The values of formation energy and net spin moment per atom shown here for 12 crystals of three elements were obtained from calculations with PBE+U, run in VASP. The mean atomic mass depends only on the formula of a crystal and is therefore not part of the calculated results.

| crystal | structure | formation energy (eV/atom) | net moment per atom (μB) | mean atomic mass (u) |
|---|---|---|---|---|
| SrGdBi3 | Pnna | −0.656 | 0.0 | 174.4 |
| Eu2Rh3Pb5 | Cmc2_1 | −0.304 | 1.4 | 164.9 |
| Gd5Zn2Ru3 | I2_13 | −0.303 | 3.6 | 122.0 |
| EuCo5As3 | Cmcm | −0.402 | 0.6 | 74.6 |
| EuV6Ge6 | P6/mmm | −0.306 | 0.0 | 68.7 |
| CrPd2O4 | spinel | −0.976 | 0.0 | 47.0 |
| Co5Cu3O8 | C2/m | −1.093 | 0.1 | 38.3 |
| SrCo6O8 | I4/mmm | −1.366 | 0.0 | 37.9 |
| HfMn9O20 | C2/m | −1.981 | 0.9 | 33.1 |
| Ca4Cr2O7 | Cmce | −2.872 | 0.0 | 28.9 |
| V3Cr2O9 | Cc | −2.191 | 0.6 | 28.6 |
| Co2Si2O7 | C2/c | −2.293 | 0.0 | 26.0 |

As a rule, though not without exceptions, the formation energy is higher for crystals whose mean atomic mass is higher. A departure from this pattern is seen for SrGdBi3 and Gd5Zn2Ru3. Their mean atomic masses are 174.4 u and 122.0 u, so SrGdBi3 has the higher mean atomic mass, but the formation energies are −0.656 eV/atom and −0.303 eV/atom, so the formation energy of SrGdBi3 is lower. Separating the table into crystals that contain oxygen and those that do not gives mean formation energies of −1.825 eV/atom for the 7 in the first group and −0.394 eV/atom for the rest.